# Results for point defects in crystals that contain aluminium: change in volume per atom, maximum gap near the Fermi level and distance to the site's neighbours

For 9 point defects in crystals that contain aluminium, the table lists change in volume per atom, maximum gap near the Fermi level and distance to the site's neighbours. These are calculated values, obtained with PBEsol in GPAW 26.7.0.

| crystal | crystal structure | defect | change in volume (%) | max. gap near the Fermi level (eV) | mean distance to neighbours (Å) |
|---|---|---|---|---|---|
| AlN | wurtzite | 6.25% C | 1.1 | 3.40 | 1.96 |
| Al4AsP3 | Pm | 6.25% Zn | −0.3 | 1.52 | 2.38 |
| AlP | Imm2 | As-doped, −1% biaxial strain in the (110) plane, cell of 32 atoms | 0.4 | 1.23 | 2.43 |
| Al4GaSb2As3 | Imm2 | Si-doped, cell of 30 atoms | 0.0 | 0.54 | 2.48 |
| AlGa2As3 | Cm | Mg-doped, cell of 24 atoms | 1.1 | 0.60 | 2.55 |
| Al2AsP | R3m | Hg-doped, +4.5% biaxial strain in the (0001) plane, cell of 28 atoms | −0.1 | 1.06 | 2.61 |
| AlInAs2 | P-4m2 | 12.5% Cd, +2.4% biaxial strain in the (001) plane | 0.0 | 0.57 | 2.61 |
| Ga3AlAs4 | P-4m2 | 16.7% Sn, +1% biaxial strain in the (001) plane | 2.7 | 0.40 | 2.65 |
| Al3Ga4As7 | R3m | Pb-doped, cell of 42 atoms | 2.1 | 0.41 | 2.73 |

The maximum gap near the Fermi level ranges from 0.40 eV for Ga3AlAs4 with 16.7% Sn up to 3.40 eV for AlN with 6.25% C. The table suggests that the maximum gap near the Fermi level tends to be smaller in crystals whose distance to the site's neighbours is larger, at least as a rule. The trend breaks down for Hg-doped Al2AsP and Si-doped Al4GaSb2As3. Although Hg-doped Al2AsP has the larger distance to the site's neighbours of the two (2.61 Å and 2.48 Å), its maximum gap near the Fermi level is larger than that of Si-doped Al4GaSb2As3 (1.06 eV and 0.54 eV).